Calculations with PBE in VASP gave degree of spin polarisation near the Fermi level, maximum atomic spin moment and elastic constant C12 for 9 crystals that contain nickel. The table collects the results.

```
crystal    structure  degree of spin polarisation (%)  max. spin moment of an atom (μB)  C12 (GPa)
MnNi2Si      Heusler                               29                               3.3     179.04
FeNi3     Cu3Au type                               61                               2.9     155.40
Fe4Co3Ni       Im-3m                               72                               2.7     176.96
FeNi2Si      Heusler                               41                               2.7     190.12
CoNiPd          I4mm                               69                               1.9      86.70
NiPd         WC type                               84                               0.8     137.80
NiPd3     Cu3Au type                               55                               0.8     146.66
Ni2Pd      CdI2 type                               77                               0.7     132.73
AlNi3     Cu3Au type                               46                               0.3     149.66
```

- The elastic constant C12 is highest for FeNi2Si (190.12 GPa). It is lowest for CoNiPd (86.70 GPa).
- Where the degree of spin polarisation near the Fermi level is higher, the elastic constant C12 is usually lower.
- One exception is Fe4Co3Ni. Its degree of spin polarisation near the Fermi level of 72 % exceeds the 55 % of NiPd3. Its elastic constant C12, 176.96 GPa, is nevertheless higher than the 146.66 GPa of NiPd3.
- NiPd and CoNiPd likewise run against the tendency. The degree of spin polarisation near the Fermi level of NiPd, 84 %, is higher than that of CoNiPd, 69 %. The elastic constant C12 of NiPd, 137.80 GPa, is still higher than that of CoNiPd, 86.70 GPa.